# Results for crystals that contain yttrium: effective electron mass, effective hole mass and band gap

Using VASP at the r2SCAN+rVV10 level, we calculated the effective electron mass, effective hole mass and band gap of 10 crystals that contain yttrium. The values are listed below. Structural relaxation was done beforehand, with r2SCAN.

| crystal | structure | electron mass (mₑ) | hole mass (mₑ) | band gap (eV) |
|---|---|---|---|---|
| LuYSi2O7 | C2/m | 0.503 | 2.617 | 5.2 |
| La2YAlO6 | C2/m | 1.146 | 1.355 | 4.4 |
| YAlO3 | P6_3/mmc | 0.411 | 1.210 | 4.3 |
| La2YAl3O9 | P-3m1 | 0.521 | 0.853 | 3.7 |
| CaY2Se4 | spinel | 0.500 | 0.740 | 2.6 |
| YSc2In2N5 | Cmcm | 0.409 | 0.582 | 1.3 |
| CaY4CdSe8 | F-43m | 0.312 | 0.566 | 1.7 |
| YSc2AlN4 | Cm | 0.303 | 0.503 | 0.8 |
| Y2CdSe4 | spinel | 0.198 | 0.414 | 1.1 |
| YSc6InN8 | C2/m | 0.310 | 0.402 | 0.8 |

Crystals with a larger effective hole mass tend to have a larger band gap as well, although the trend is not perfect. YSc2In2N5 and CaY4CdSe8 go against this tendency. The effective hole mass is larger for YSc2In2N5 (0.582 mₑ) than for CaY4CdSe8 (0.566 mₑ), whereas the band gap of YSc2In2N5, 1.3 eV, is smaller than that of CaY4CdSe8, 1.7 eV. Whether all of these crystals can be made is not something this type of calculation can answer, and some exist only on paper.